Calculated basal-plane Drude plasma energy, volume per atom, product of resistivity and mean free path and degree of spin polarisation near the Fermi level of crystals of space group P3m1

Listed are 11 crystals of space group P3m1 with their basal-plane Drude plasma energy, volume per atom, product of resistivity and mean free path and degree of spin polarisation near the Fermi level, as calculated by PBEsol in VASP.

\begin{tabular}{lrrrr}
\hline
crystal & basal-plane Drude plasma energy (eV) & volume per atom (Å³) & resistivity × mean free path (×10⁻¹⁶ Ω m²) & degree of spin polarisation (\%) \\
\hline
InCoAu2 & 5.088 & 16.510 & 13.2 & 64.1 \\
CoCuAg & 6.656 & 12.967 & 7.2 & 63.6 \\
FeCo2Ni & 5.839 & 10.533 & 6.9 & 48.6 \\
CoCu & 6.730 & 10.854 & 7.9 & 44.8 \\
AlCo & 4.538 & 12.481 & 9.0 & 42.5 \\
AlCoNi & 4.483 & 11.404 & 9.6 & 35.9 \\
CoNi2Ru & 5.908 & 11.300 & 6.1 & 34.2 \\
Co2NiRu & 6.060 & 11.242 & 6.2 & 28.8 \\
CoIr & 6.796 & 12.508 & 5.9 & 21.7 \\
MnFeCoNi & 5.432 & 10.160 & 5.9 & 20.1 \\
Co2RhMo & 6.040 & 12.528 & 6.2 & 19.1 \\
\hline
\end{tabular}

The highest degree of spin polarisation near the Fermi level in the table is found for InCoAu2 (64.1 %), the lowest for Co2RhMo (19.1 %). The product of resistivity and mean free path and the degree of spin polarisation near the Fermi level tend to rise together, with a larger product of resistivity and mean free path usually accompanied by a higher degree of spin polarisation near the Fermi level. An exception is seen for AlCoNi and CoCuAg: AlCoNi has the larger product of resistivity and mean free path of the two (9.6 ×10⁻¹⁶ Ω m² against 7.2 ×10⁻¹⁶ Ω m²), yet its degree of spin polarisation near the Fermi level is lower (35.9 % against 63.6 %).